This table holds density, maximum atomic spin moment and band gap for 6 crystals that contain caesium. The values come from PBEsol calculations run in GPAW.

```
crystal	structure	density (g/cm³)	max. spin moment of an atom (μB)	band gap (eV)
Cs2Cu2Br3Cl3	Cm	4.40	0.421	0.0
Cs2IrCl6	Fm-3m	4.31	0.582	0.0
CsVSb	P4/nmm	4.70	0.697	0.0
Cs2HfTiBr6	P-3m1	5.26	1.032	0.0
CsTiI2Cl	P4/mmm	4.73	1.355	0.0
CsFeSb	P4/nmm	4.74	2.166	0.0
```

The maximum atomic spin moment and the density tend to rise together: a larger maximum atomic spin moment usually comes with a higher density. Compare Cs2IrCl6 with Cs2Cu2Br3Cl3. With 0.582 μB, Cs2IrCl6 has a larger maximum atomic spin moment than Cs2Cu2Br3Cl3 (0.421 μB), and still its density of 4.31 g/cm³ is lower than that of Cs2Cu2Br3Cl3, which is 4.40 g/cm³.

Averaged over the 3 crystals that contain chlorine, the density is 4.48 g/cm³, against 4.90 g/cm³ for the rest. For the density, the two ends of the table are Cs2IrCl6 at 4.31 g/cm³ and Cs2HfTiBr6 at 5.26 g/cm³.